### Crystals of space group Pmm2 that contain oxygen, band gaps

For 8 crystals of space group Pmm2 that contain oxygen, we calculated the band gaps with r2SCAN+rVV10, using VASP 6.6.1. The results are collected in the following table. The atomic positions and cell shapes were relaxed with PBEsol first. Keep in mind that the mean atomic mass comes from the chemical formula, not from the calculations. Bear in mind that some of these crystals exist only on paper, and calculations like these don't show which ones can be made.

```
crystal    mean atomic mass (u)  band gap (eV)
BaZr2PbO6                  62.3            3.9
Ca2ScTaO6                  40.2            3.3
Ba2TiSnO6                  53.7            2.8
NaLiTa2O6                  48.8            2.7
Sr2ScTaO6                  49.7            1.8
Ba2ScTaO6                  59.7            1.6
ZrNbGe2O6                  42.5            0.0
ZrNbSn2O6                  51.8            0.0
```

If you sort the crystals by band gap, the mean atomic mass does not rise or fall in any clear pattern. The band gap decreases step by step through the series Ca2ScTaO6 3.3 eV, Sr2ScTaO6 1.8 eV, Ba2ScTaO6 1.6 eV.